### Results for crystals of space group R3m that contain carbon: lattice parameter a and density of states near the Fermi level

For 12 crystals of space group R3m that contain carbon we compute the lattice parameter a and density of states near the Fermi level with rev-vdW-DF2 in CP2K. The table gives the values.

```
crystal   a (Å)  DOS within 0.2 eV of the Fermi level (states/eV per atom)
ZrHfCN     3.25                                                        0.2
ZrNbCN     3.20                                                        0.3
Si5GeC4    3.06                                                        0.2
NbSiC2     3.16                                                        0.6
TiVCN      2.96                                                        0.4
ZrTiCN     3.16                                                        0.3
ZrWBC      3.21                                                        0.4
TiTaCN     3.08                                                        0.3
HfNb2VC4   3.15                                                        0.4
SiSnPbC    3.23                                                        0.4
GeSnC8     2.77                                                        0.2
Si2GeC2    3.25                                                        0.1
```

We find no clear connection between the lattice parameter a and the density of states near the Fermi level here.